**Point defects in crystals that contain zinc: change in volume per atom and distance to the site's neighbours**

The change in volume per atom and distance to the site's neighbours of 13 point defects in crystals that contain zinc were obtained from SevenNet-l3i5 calculations run in SevenNet, and the results are tabulated here.

```
crystal    crystal structure                                           defect  change in volume (%)  mean distance to neighbours (Å)
ZnCdTe2                 P3m1                                           25% As                  −4.3                             2.60
NaZnAs                P4/nmm                       Cu-doped, cell of 24 atoms                  −1.6                             2.60
MgZnSiO4                Imma                       Cu-doped, cell of 28 atoms                  −0.2                             2.11
MgZn2CdO4               Amm2                                         12.5% Ag                  −0.1                             2.28
CdZnS2                  P3m1                       Mn-doped, cell of 32 atoms                   0.4                             2.44
MgZn4O5                  R3m                                         8.33% Ga                   0.5                             1.90
ZnCdO2                  P3m1                                         16.7% Sn                   0.9                             2.34
MgZn7O8                 P3m1                        F-doped, cell of 48 atoms                   1.2                             2.24
ZnP2                  P2_1/c                                         12.5% Ag                   1.4                             2.49
ZnO                 P4_2/mnm                        F-doped, cell of 32 atoms                   1.7                             2.24
ZnS                   P6_3mc                       Zr-doped, cell of 36 atoms                   2.2                             2.47
ZnCO3                   R-3c                       Na-doped, cell of 40 atoms                   2.2                             2.33
Mg3ZnO4                 Cmmm  8.33% Sb, −1% biaxial strain in the (001) plane                   4.4                             2.29
```

In this set of crystals, the change in volume per atom gave no clear indication of the distance to the site's neighbours.